### Films with (11-20) faces: band gap and ionisation energy

Below are 6 films with (11-20) faces. For each, band gap and ionisation energy were computed with optB88-vdW in SIESTA.

```
crystal             crystal structure                    film  band gap (eV)  ionisation energy (eV)
MgZnSe2(11-20)                      –  8 Å, Se at the surface            2.5                    6.24
Si3C(11-20)                      P3m1                   6.8 Å            0.2                    4.72
Mg2Zn2TeSe3(11-20)                  –  8 Å, Te at the surface            2.4                    6.09
CsSbF6(11-20)                     R-3                   3.8 Å            4.6                    9.42
NaBiS2(11-20)                    R-3m                   8.1 Å            1.7                    4.82
BaHfN2(11-20)                     R3m                   7.3 Å            0.5                    2.47
```

No crystal in the table exceeds CsSbF6(11-20) in band gap, at 4.6 eV. None falls below Si3C(11-20), at 0.2 eV. Crystals with a larger band gap tend to have a higher ionisation energy. Compare BaHfN2(11-20) with Si3C(11-20). The band gap is 0.5 eV for BaHfN2(11-20) and 0.2 eV for Si3C(11-20). The ionisation energy is 2.47 eV and 4.72 eV. So BaHfN2(11-20) has the larger band gap and yet the lower ionisation energy.